Exercise on crystals of space group Cm: formation energy, density and volume per atom

Using the unnamed code at the PBEsol level, we computed the formation energy, density and volume per atom of 8 crystals of space group Cm. The table collects these results. The mean atomic mass is included for comparison. It is taken from the formula and does not depend on the calculations.

```
crystal     formation energy (eV/atom)  density (g/cm³)  mean atomic mass (u)  volume per atom (Å³)
Ta5NbC3                          -0.65           13.975                114.85                13.647
ZrHf5CN5                         -1.77           12.691                 88.81                11.620
Zr3W3C5                          -0.53           10.911                 80.48                12.248
ZrHf2Pb3O9                       -2.56            9.374                 80.92                14.335
GePb2C                            0.92            8.733                124.76                23.724
Ge7SnC4                           0.54            5.855                 56.26                15.957
AlGa2InAs4                       -0.29            5.022                 72.62                24.010
Si4GeSn3                          0.10            4.436                 67.64                25.322
```

In most cases, the crystal with the larger volume per atom has the lower density. Compare Ta5NbC3 with ZrHf5CN5. Although Ta5NbC3 has the larger volume per atom of the two (13.647 Å³ against 11.620 Å³), its density of 13.975 g/cm³ is higher than the 12.691 g/cm³ of ZrHf5CN5. Although the atoms of Ta5NbC3 take up more room than those of ZrHf5CN5, Ta5NbC3 is denser. This is entirely due to the mean atomic mass, which is 114.85 u for Ta5NbC3 and 88.81 u for ZrHf5CN5. Density is mean atomic mass over volume per atom, so the heavier atoms more than make up for the extra volume. Of the crystals in the table, Si4GeSn3 has the largest volume per atom, 25.322 Å³, and ZrHf5CN5 has the smallest, 11.620 Å³. Averaged over the 3 crystals that contain zirconium, the volume per atom is 12.734 Å³. For the remaining crystals the average is 20.532 Å³. Not all of these crystals need be possible to make. The calculations do not settle that question, and some entries exist only on paper.